**Calculated elastic constant C13 and mean nearest-neighbour distance for crystals of three elements**

Below are elastic constant C13 and mean nearest-neighbour distance of 13 crystals of three elements. All values were calculated with MACE-MPA-0 using MACE 0.3.16.

| crystal | C13 (GPa) | mean nearest-neighbour distance (Å) |
|---|---|---|
| Sn4SeS7 (R3m) | 17.9 | 2.61 |
| La2Al8Fe (P4/mmm) | 35.5 | 2.82 |
| La2PN (P4/mmm) | 38.1 | 2.85 |
| SiGe6Sn3 (R3m) | 39.5 | 2.53 |
| Sc4Sb2O (I4/mmm) | 55.0 | 2.48 |
| Mn6CoMo (P-6m2) | 71.4 | 2.43 |
| La4Y2O9 (R3) | 77.4 | 2.36 |
| Hf2AlC (P6_3/mmc) | 86.7 | 2.45 |
| Ir2Si2Ge (I4/mmm) | 119.9 | 2.50 |
| W2TeO9 (P-3m1) | 139.7 | 1.92 |
| Zr2CrN3 (I4/mmm) | 140.7 | 2.15 |
| Co3Ni2Si10 (I4/mmm) | 165.1 | 2.32 |
| Ta2MoN3 (P-62m) | 220.3 | 2.04 |

Where the elastic constant C13 is higher, the mean nearest-neighbour distance is usually smaller. The trend breaks for Ir2Si2Ge and Mn6CoMo. Although the elastic constant C13 of Ir2Si2Ge is higher, at 119.9 GPa against 71.4 GPa, its mean nearest-neighbour distance of 2.50 Å is larger than the 2.43 Å of Mn6CoMo. La2PN is another exception. Its elastic constant C13 is higher than that of Sn4SeS7 (38.1 GPa against 17.9 GPa), yet its mean nearest-neighbour distance is larger than that of Sn4SeS7 (2.85 Å against 2.61 Å). Ta2MoN3 has the highest elastic constant C13 in the table, 220.3 GPa, and Sn4SeS7 the lowest, 17.9 GPa.